**Crystals with the fluorite structure: mean nearest-neighbour distance and formation energy**

Listed below are 9 crystals with the fluorite structure with their mean nearest-neighbour distance and formation energy, as obtained from PET-MAD-S 1.6+D3(BJ) calculations in UPET. The column for the mean atomic mass is derived from the chemical formula of each crystal.

```
crystal  mean nearest-neighbour distance (Å)  mean atomic mass (u)  formation energy (eV/atom)
BaBr2                                   3.32                    99                       -2.77
CaBr2                                   3.07                    67                       -2.44
CdBr2                                   2.98                    91                       -0.93
CaCl2                                   2.89                    37                       -2.79
CdCl2                                   2.81                    61                       -1.21
BaF2                                    2.67                    58                       -4.26
SrF2                                    2.50                    42                       -4.31
CaF2                                    2.35                    26                       -4.31
MgF2                                    2.12                    21                       -3.73
```

In general, a larger mean nearest-neighbour distance goes with a higher mean atomic mass in this table, although the relation does not hold for every pair. An exception to this tendency is CaCl2: its mean nearest-neighbour distance is larger than that of BaF2 (2.89 Å against 2.67 Å), yet its mean atomic mass is lower (37 u against 58 u).